Calculated volume per atom and density of crystals of two elements

The values below are volume per atom and density of 12 crystals of two elements, computed with r2SCAN+D4 as implemented in VASP 6.6.1. Unlike the other columns, the mean atomic mass comes directly from the formula, not from the calculations.

| crystal | volume per atom (Å³) | mean atomic mass (u) | density (g/cm³) |
|---|---|---|---|
| SiC (wurtzite) | 10.26 | 20 | 3.2 |
| AlN (rock salt) | 8.14 | 20 | 4.2 |
| KF (rock salt) | 18.67 | 29 | 2.6 |
| NbH (I4/mmm) | 10.00 | 47 | 7.8 |
| GaP (R-3m) | 20.07 | 50 | 4.2 |
| Zr3S2 (R32) | 20.10 | 68 | 5.6 |
| Y2Ge3 (P-6m2) | 23.33 | 79 | 5.6 |
| TaN (P6/mmm) | 11.51 | 97 | 14.1 |
| In3As (Cu3Au type) | 24.32 | 105 | 7.2 |
| InPd (rock salt) | 19.95 | 111 | 9.2 |
| PbS (CsCl type) | 23.83 | 120 | 8.3 |
| ZnPt (P4/mmm) | 14.07 | 130 | 15.4 |

- As a tendency, the mean atomic mass grows with the density across these crystals.
- Against this tendency, NbH combines a higher density than Y2Ge3 (7.8 g/cm³ against 5.6 g/cm³) with a mean atomic mass that is lower (47 u against 79 u).
- Y2Ge3 is less dense than NbH even though its atoms are heavier. The reason is the volume per atom: 23.33 Å³ for Y2Ge3 against 10.00 Å³ for NbH. Density is mean atomic mass divided by volume per atom, so the extra volume outweighs the extra mass.
- Likewise, TaN has a higher density than PbS, with 14.1 g/cm³ against 8.3 g/cm³, and yet the mean atomic mass of TaN, at 97 u, is lower than the value of 120 u for PbS.
- The lower density of PbS compared with TaN comes from its volume per atom, 23.83 Å³ against 11.51 Å³. Its atoms are heavier, but in the ratio of mean atomic mass to volume per atom the volume difference dominates.